Electron affinity and ionisation energy of films with (11-20) faces that contain sulfur

The table lists electron affinity and ionisation energy for 7 films with (11-20) faces that contain sulfur. All values were calculated with vdW-DF-cx in SIESTA. The geometries used here come from an earlier relaxation with PBEsol.

| crystal | crystal structure | film | electron affinity (eV) | ionisation energy (eV) |
|---|---|---|---|---|
| Y2SO2(11-20) | P-3m1 | 7.5 Å | 1.79 | 4.324 |
| SnPbSeS(11-20) | R3m | 4.2 Å | 3.28 | 4.628 |
| CrAgS2(11-20) | R3m | 6.9 Å | 4.76 | 4.865 |
| CdPbSeS(11-20) | R3m | 4.1 Å | 3.17 | 5.061 |
| MgS2(11-20) | R-3m | 3.9 Å | 3.78 | 5.573 |
| LiAlS2(11-20) | R3m | 11.3 Å | 3.70 | 5.850 |
| MgZn2CdS4(11-20) | R3m | 3.9 Å | 3.00 | 6.125 |

CrAgS2(11-20) has the largest electron affinity in the table, at 4.76 eV. Y2SO2(11-20) has the smallest, at 1.79 eV. The ionisation energy and the electron affinity appear unrelated here.